## Mean nearest-neighbour distance and surface energy across films with (110) faces

This screening covered 11 films with (110) faces. Their mean nearest-neighbour distance and surface energy were computed with EAM in LAMMPS 22 Jul 2025 and are collected in the table.

| crystal | crystal structure | film | mean nearest-neighbour distance (Å) | surface energy (J/m²) |
|---|---|---|---|---|
| PdPt(110) | P4/mmm | 9.7 Å | 2.6870 | 2.02 |
| TaW(110) | Cmme | 6.6 Å | 2.7002 | 2.64 |
| AlNi(110) | CsCl type | 8.1 Å | 2.4437 | 1.88 |
| ZrAg5(110) | P4/mmm | 6.2 Å | 2.8509 | 1.14 |
| NiCu(110) | P4/mmm | 10.5 Å | 2.5019 | 1.68 |
| Pd(110) | fcc | 9.6 Å | 2.6480 | 1.48 |
| AlCu(110) | P4/mmm | 6.0 Å | 2.5760 | 1.26 |
| Ta(110) | bcc | 20.9 Å | 2.8517 | 1.76 |
| Ru(110) | fcc | 8.1 Å | 2.6713 | 2.90 |
| AuPd(110) | P4/nmm | 8.1 Å | 2.7292 | 1.30 |
| Fe4Ni(110) | I4/m | 4.5 Å | 2.4406 | 1.78 |

The largest mean nearest-neighbour distance in the table, 2.8517 Å, is found for Ta(110). At the other end, Fe4Ni(110) has the smallest mean nearest-neighbour distance, 2.4406 Å. No clear relation between mean nearest-neighbour distance and surface energy shows up in this table. With almost equal mean nearest-neighbour distance, 2.6870 Å for PdPt(110) and 2.6713 Å for Ru(110), the two crystals still differ clearly in surface energy: 2.02 J/m² and 2.90 J/m².